## Formation energies of crystals that contain sulfur: Calculated Values

Calculated with r2SCAN+D3(BJ) in GPAW 26.7.0, the formation energies of 15 crystals that contain sulfur are collected in the table below. The mean atomic mass column is derived from each formula rather than computed. These calculations say nothing about whether each crystal can be made, and some of them exist only on paper.

| crystal | structure | mean atomic mass (u) | formation energy (eV/atom) |
|---|---|---|---|
| GeSeS | P2_1/m | 61 | -0.27 |
| Pt4Te3Se3S2 | P3m1 | 122 | -0.40 |
| InBiS3 | Cm | 84 | -0.56 |
| Sn2SeS3 | Cm | 69 | -0.56 |
| In4Se3S | P-3m1 | 91 | -0.69 |
| Al6Te2Se3S | Cm | 57 | -0.70 |
| InS | P-6m2 | 73 | -0.77 |
| TaNbTe2SeS | P3m1 | 107 | -0.78 |
| ZnSCl | P2_1/m | 44 | -0.87 |
| NbReMo2S8 | Pmm2 | 61 | -0.99 |
| Ta2ReMoS8 | Pmm2 | 75 | -1.04 |
| Nb3ReS8 | P-6m2 | 60 | -1.09 |
| Na3BSeS2 | C2/c | 32 | -1.12 |
| Hf2Se3S | P3m1 | 104 | -1.65 |
| Zr3Se4S2 | P-3m1 | 73 | -1.68 |

The mean atomic mass and the formation energy vary here without an evident connection. GeSeS has the highest formation energy, -0.27 eV/atom, while Zr3Se4S2 has the lowest, -1.68 eV/atom.